Table of surface energy and mean nearest-neighbour distance for films with (001) faces

For 10 films with (001) faces, the surface energy and mean nearest-neighbour distance were calculated with SevenNet-0, using SevenNet 0.13.0, and are collected in the following table.

```
crystal      crystal structure    film  surface energy (J/m²)  mean nearest-neighbour distance (Å)
TiAl2(001)                Cmcm   3.8 Å                   1.66                               2.7686
SnP(001)             rock salt  11.2 Å                   0.27                               2.6656
MoSiGe(001)               Cmcm   7.0 Å                   0.94                               2.5566
TiSi2(001)                Cmcm   7.2 Å                   1.41                               2.4620
Hf3C2N(001)               Immm  19.4 Å                   3.21                               2.2650
NaBiF6(001)              Fm-3m  13.0 Å                   0.04                               2.0686
Ti2N(001)             I4_1/amd   4.4 Å                   1.76                               2.0138
LaTaO4(001)             P2_1/c   7.6 Å                   0.77                               1.9872
MgSnO3(001)               C2/m  18.1 Å                   0.82                               1.9817
Al2O3(001)                C2/m  16.4 Å                   1.32                               1.7847
```

In this table, the mean nearest-neighbour distance does not follow the surface energy in any clear way. The highest surface energy in the table is found for Hf3C2N(001) (3.21 J/m²), and the lowest for NaBiF6(001) (0.04 J/m²).